Crystals that contain antimony: volume per atom and density

For 21 crystals that contain antimony the calculated volume per atom and density are given below. The calculations used rev-vdW-DF2 and were run in Quantum ESPRESSO. The mean atomic mass is fixed by the formula and is not an output of the calculations.

```
crystal,structure,volume per atom (Å³),mean atomic mass (u),density (g/cm³)
Ge2BiSb3Te8,Pm,31.498,124.3,6.6
Ge2BiSbTe5,R3m,31.244,123.8,6.6
Bi2Sb2Te3S3,Cm,29.160,114.0,6.5
W2SbP2,P6_3/mmc,16.874,110.3,10.9
AlSb2PTe5,P3m1,28.816,104.4,6.0
GeBiSbSe4,R3m,26.688,102.8,6.4
Nb3Sb,Pm-3n,18.288,100.1,9.1
Bi2Sb2Se3S3,Cm,26.583,99.5,6.2
GaSb,rock salt,24.000,95.7,6.6
GaSb,P4/nmm,23.728,95.7,6.7
CaZnGeSb2,P-6m2,28.511,84.3,4.9
Sc2GeSb2Se7,P-3m1,25.326,79.9,5.2
Ga2SbCl,P-6m2,28.728,74.2,4.3
V3Sb,Pm-3n,14.688,68.6,7.8
Ti3Sb,Pm-3n,17.369,66.3,6.3
BSb,Fmm2,23.354,66.3,4.7
AlGa2SbN2,P3m1,16.240,52.7,5.4
Sb2I2F11,C2,18.148,47.1,4.3
BSbN2,Pmma,12.879,40.1,5.2
Al3B3Sb2N4,P3m1,15.413,34.4,3.7
B4SbN3,P-6m2,12.806,25.9,3.4
```

Broadly, a larger volume per atom comes with a higher mean atomic mass in this table, although the pattern is not strict. Ga2SbCl and W2SbP2 go against this tendency. Ga2SbCl has the larger volume per atom (28.728 Å³ against 16.874 Å³), yet its mean atomic mass is lower (74.2 u against 110.3 u). The mean volume per atom is 14.334 Å³ for the 4 crystals that contain nitrogen and 24.294 Å³ for the rest.